Here we have 13 crystals that contain cobalt, and for each one the table lists the volume per atom and elastic constant C12, all calculated with EAM in LAMMPS.

| crystal | volume per atom (Å³) | C12 (GPa) |
|---|---|---|
| Co2NiCu4Pt (P4mm) | 11.805 | 67 |
| FeCoNiPd (R3m) | 12.302 | 119 |
| CoCu2 (fluorite) | 14.207 | 122 |
| CoCu (CsCl type) | 11.682 | 132 |
| CoCu9Pt2 (P4/mmm) | 11.703 | 135 |
| Ta6Co7 (R-3m) | 13.979 | 140 |
| Co3Cu (P-6m2) | 11.290 | 140 |
| CoNi2Mo (F-43m) | 12.527 | 151 |
| Fe2Co5Pd3 (P3m1) | 12.504 | 153 |
| CoCu2Pt2 (R3m) | 12.582 | 153 |
| Fe6CoPt (R-3m) | 11.545 | 154 |
| Fe3CoNiPt (P3m1) | 11.458 | 157 |
| Fe3CoPt2 (P3m1) | 12.548 | 173 |

Nothing in the table has an elastic constant C12 above that of Fe3CoPt2, 173 GPa, or below that of Co2NiCu4Pt, 67 GPa. Knowing the volume per atom of one of these crystals wouldn't let us guess its elastic constant C12 with any confidence.